**Films that contain tellurium: electron affinity and minimum direct gap**

The rows hold 11 films that contain tellurium. Their electron affinity and minimum direct gap are calculated values, obtained with PBEsol in GPAW 26.7.0.

<table>
<tr><th>crystal</th><th>crystal structure</th><th>film</th><th>electron affinity (eV)</th><th>minimum direct gap (eV)</th></tr>
<tr><td>Zn2CdTe3(100)</td><td>I-4m2</td><td>4.4 Å</td><td>3.26</td><td>2.04</td></tr>
<tr><td>BaTe(110)</td><td>rock salt</td><td>9.8 Å</td><td>2.58</td><td>1.71</td></tr>
<tr><td>Zn3TeSe2(110)</td><td>–</td><td>12 Å, Te at the surface</td><td>3.70</td><td>1.37</td></tr>
<tr><td>MgHgTeSe(11-20)</td><td>P3m1</td><td>8.9 Å</td><td>4.40</td><td>1.32</td></tr>
<tr><td>GaAgTeSe(010)</td><td>Cc</td><td>8.6 Å</td><td>4.08</td><td>1.29</td></tr>
<tr><td>PbTe(110)</td><td>rock salt</td><td>4.6 Å</td><td>3.66</td><td>1.18</td></tr>
<tr><td>BiSbTeO2(101)</td><td>–</td><td>8 Å, Sb at the surface</td><td>3.83</td><td>1.08</td></tr>
<tr><td>LiSbTe2(10-10)</td><td>P-3m1</td><td>7.4 Å</td><td>4.11</td><td>0.94</td></tr>
<tr><td>Bi3SbTe4Se2(010)</td><td>Cm</td><td>8.6 Å</td><td>4.29</td><td>0.60</td></tr>
<tr><td>HgTe(10-10)</td><td>wurtzite</td><td>12.0 Å</td><td>4.46</td><td>0.42</td></tr>
<tr><td>TaAlTeO3(001)</td><td>–</td><td>10 Å, Te at the surface</td><td>4.37</td><td>0.35</td></tr>
</table>

The largest electron affinity belongs to HgTe(10-10) (4.46 eV), and the smallest electron affinity to BaTe(110) (2.58 eV). Where the electron affinity is larger, the minimum direct gap is mostly smaller.

Compare MgHgTeSe(11-20) with BiSbTeO2(101). The electron affinity is 4.40 eV for MgHgTeSe(11-20) and 3.83 eV for BiSbTeO2(101). The minimum direct gap is 1.32 eV and 1.08 eV. So MgHgTeSe(11-20) has the larger electron affinity and yet the larger minimum direct gap. MgHgTeSe(11-20) and TaAlTeO3(001) match in electron affinity (4.40 eV, 4.37 eV) but not in minimum direct gap (1.32 eV, 0.35 eV).